We calculated the minimum direct gaps of 19 crystals that contain oxygen with r2SCAN, using VASP. The results are given in the table. Structural relaxation had been done with PBE before these calculations. Mean atomic masses are taken from the formulas, not from the calculations.

```
crystal             minimum direct gap (eV)  mean atomic mass (u)
SiO2 (Fd-3m)                           5.98                  20.0
AlPO4 (P2_1)                           6.08                  20.3
Al2CO (P-6m2)                          2.28                  20.5
MgTiO3 (R-3)                           4.00                  24.0
Li2ZrMoO6 (R3)                         3.03                  29.7
Si2GeSnO8 (P3)                         3.37                  31.3
ScAlCu2O4 (C2/m)                       2.25                  32.9
Y2ScAlO6 (Cm)                          4.35                  34.6
KLaTi2O6 (Amm2)                        2.87                  37.0
Nb2O5 (I4/mmm)                         1.40                  38.0
Zr2GeO6 (C222)                         5.14                  39.0
TiSn3O8 (C222)                         2.93                  44.3
Y6WO12 (R-3)                           3.40                  47.9
Sc2ZrPbO6 (Pmn2_1)                     3.47                  48.4
LuYGa2O6 (P4/mmm)                      3.50                  49.9
La3AlO6 (P3m1)                         3.19                  54.0
LiYHf2O6 (P4/mmm)                      3.98                  54.9
La3ScO6 (Amm2)                         4.21                  55.8
Ba2In2O5 (Ima2)                        1.33                  64.9
```

We find no clear link between the minimum direct gap and the mean atomic mass here. The minimum direct gap of MgTiO3 (4.00 eV) is close to that of LiYHf2O6 (3.98 eV). The mean atomic mass, however, is 24.0 u for MgTiO3 and 54.9 u for LiYHf2O6. The largest minimum direct gap in the table is that of AlPO4, 6.08 eV. The smallest is that of Ba2In2O5, 1.33 eV.